For 9 crystals of three elements, VASP 6.6.1 calculations at the mBEEF level give the minimum direct gaps shown below. All crystal structures had first been relaxed with HSE06. Mean atomic masses are fixed by the formulas and need no calculation.

| crystal | structure | mean atomic mass (u) | minimum direct gap (eV) |
|---|---|---|---|
| Pb3TeSe2 | P2/m | 151 | 0.527 |
| Sr3SiO | Pnma | 61 | 0.788 |
| ZnHgS2 | R3m | 83 | 0.967 |
| GaAlAs2 | I-42d | 62 | 1.754 |
| Cu2SiS3 | Cmc2_1 | 42 | 1.950 |
| ScNbO4 | I4_1/a | 34 | 4.134 |
| LuNbO4 | I4_1/a | 55 | 4.343 |
| YNbO4 | I4_1/a | 41 | 4.551 |
| Mg2PN3 | Cmc2_1 | 20 | 5.335 |

By and large, the crystals with the higher mean atomic mass are those with the smaller minimum direct gap. Against this tendency, the mean atomic mass of ZnHgS2 exceeds that of Sr3SiO (83 u against 61 u), while its minimum direct gap is larger: 0.967 eV against 0.788 eV. Of all entries, Mg2PN3 has the largest minimum direct gap (5.335 eV) and Pb3TeSe2 the smallest (0.527 eV).